**Crystals that contain nitrogen: effective electron mass and minimum direct gap**

This data set lists the effective electron mass and minimum direct gap of 9 crystals that contain nitrogen, all calculated with WC in FLEUR. Structural relaxation was done beforehand with r2SCAN, and the values here were calculated on those structures.

| crystal | structure | electron mass (mₑ) | minimum direct gap (eV) |
|---|---|---|---|
| ScInN2 | Pmmn | 0.803 | 1.88 |
| AlCuNF | P3m1 | 0.475 | 1.19 |
| YGaN2 | R-3m | 0.407 | 1.81 |
| BN | zinc blende | 0.382 | 8.82 |
| YSc2InN4 | I-4m2 | 0.292 | 0.72 |
| YGa5N6 | P-3m1 | 0.245 | 0.77 |
| InBN2 | P-4m2 | 0.155 | 0.77 |
| AlIn2N3 | Immm | 0.134 | 1.10 |
| ScInN2 | P4/mmm | 0.099 | 0.75 |

The minimum direct gap and the effective electron mass tend to go together in this table: a larger minimum direct gap usually comes with a larger effective electron mass. AlIn2N3 and YSc2InN4 go against this tendency. The minimum direct gap of AlIn2N3 (1.10 eV) is larger than that of YSc2InN4 (0.72 eV), yet its effective electron mass (0.134 mₑ) is smaller than the effective electron mass of YSc2InN4 (0.292 mₑ).

The same kind of exception appears for BN and AlCuNF. Although BN has the larger minimum direct gap, with 8.82 eV against 1.19 eV, the effective electron mass of BN is smaller, at 0.382 mₑ compared with 0.475 mₑ for AlCuNF. The effective electron mass ranges from 0.099 mₑ for ScInN2 (P4/mmm) to 0.803 mₑ for ScInN2 (Pmmn).